**Crystals of the CsCl type: maximum zone-centre phonon frequency without LO shift and lattice parameter a**

Below are 9 crystals of the CsCl type with their maximum zone-centre phonon frequency without LO shift and lattice parameter a. The values come from r2SCAN calculations run in VASP. The mean atomic mass is not a calculated result. It follows from the chemical formula.

\begin{tabular}{lrrr}
\hline
crystal & max. phonon at Γ, no LO shift (cm⁻¹) & a (Å) & mean atomic mass (u) \\
\hline
CsK & 54 & 5.814 & 86.0 \\
SrCd & 102 & 4.041 & 100.0 \\
ScAg & 164 & 3.420 & 76.4 \\
CdAg & 132 & 3.347 & 110.1 \\
ScIr & 214 & 3.218 & 118.6 \\
TiW & 247 & 3.169 & 115.9 \\
TiRh & 192 & 3.094 & 75.4 \\
CoNi & 251 & 2.800 & 58.8 \\
BeCo & 548 & 2.573 & 34.0 \\
\hline
\end{tabular}

Among these crystals, CsK has the largest lattice parameter a (5.814 Å) and BeCo the smallest lattice parameter a (2.573 Å). In most pairs of crystals, the one with the larger lattice parameter a has the lower maximum zone-centre phonon frequency without LO shift. Compare ScAg with CdAg. With 3.420 Å against 3.347 Å, ScAg has the larger lattice parameter a. Its maximum zone-centre phonon frequency without LO shift, however, is higher, at 164 cm⁻¹ against 132 cm⁻¹.